The table below lists the density, formation energy and mean nearest-neighbour distance of 12 crystals that contain platinum. All values were calculated with PBE in VASP.

| crystal | structure | density (g/cm³) | formation energy (eV/atom) | mean nearest-neighbour distance (Å) |
|---|---|---|---|---|
| YPt | Pnma | 10.56 | −1.26 | 2.89 |
| PtBi2 | Pa-3 | 12.77 | −0.23 | 2.82 |
| MnPtSe2 | P-3m1 | 9.04 | −0.19 | 2.66 |
| La2AlPt4Si2Ge | P4mm | 10.53 | −1.07 | 2.65 |
| MnFeNi3PdPt2 | Amm2 | 12.30 | −0.20 | 2.59 |
| PtIrSi2 | Pmm2 | 12.88 | −0.55 | 2.45 |
| PdPt2IrSi4 | Pm | 11.06 | −0.67 | 2.43 |
| NiPtRu2Si3Ge | Pm | 9.04 | −0.53 | 2.42 |
| Ni3PdPt2Si3 | Amm2 | 10.53 | −0.55 | 2.41 |
| Co6NiPtSi8 | R3 | 7.57 | −0.54 | 2.33 |
| Co3PtSi3Ge | Pm | 8.44 | −0.50 | 2.31 |
| Ni7PtSi8 | Cm | 6.82 | −0.52 | 2.30 |

The values in the table gave no indication that the density depended on the formation energy in a systematic way. A similar formation energy did not imply a similar density: PtIrSi2 and Co6NiPtSi8, with −0.55 eV/atom and −0.54 eV/atom, had a density of 12.88 g/cm³ and 7.57 g/cm³ respectively.